Crystals of space group I-4m2: net spin moment per atom, degree of spin polarisation near the Fermi level and volume per atom

The table lists the net spin moment per atom, degree of spin polarisation near the Fermi level and volume per atom of 6 crystals of space group I-4m2. All values were calculated with PBEsol in the unnamed plane-wave code.

```
crystal    net moment per atom (μB)  degree of spin polarisation (%)  volume per atom (Å³)
Ba2VMnSb4                      0.54                            15.67                28.515
KMnIrAs2                       0.39                            20.77                20.482
KMnCoAs2                       0.29                            29.77                19.383
Cu2PtRh                        0.09                             5.86                12.970
MnCoB2                         0.35                            35.66                 7.797
FeCoB2                         0.38                            43.87                 7.699
```

Of all entries, Ba2VMnSb4 has the largest volume per atom (28.515 Å³). FeCoB2 has the smallest (7.699 Å³). The volume per atom tends to be smaller in crystals whose degree of spin polarisation near the Fermi level is higher.

The tendency does not hold for KMnIrAs2 and Cu2PtRh. Although the degree of spin polarisation near the Fermi level of KMnIrAs2 is higher (20.77 % against 5.86 %), its volume per atom is larger (20.482 Å³ against 12.970 Å³). Averaged over the 3 crystals that contain cobalt, the volume per atom is 11.626 Å³. The other crystals average 20.656 Å³.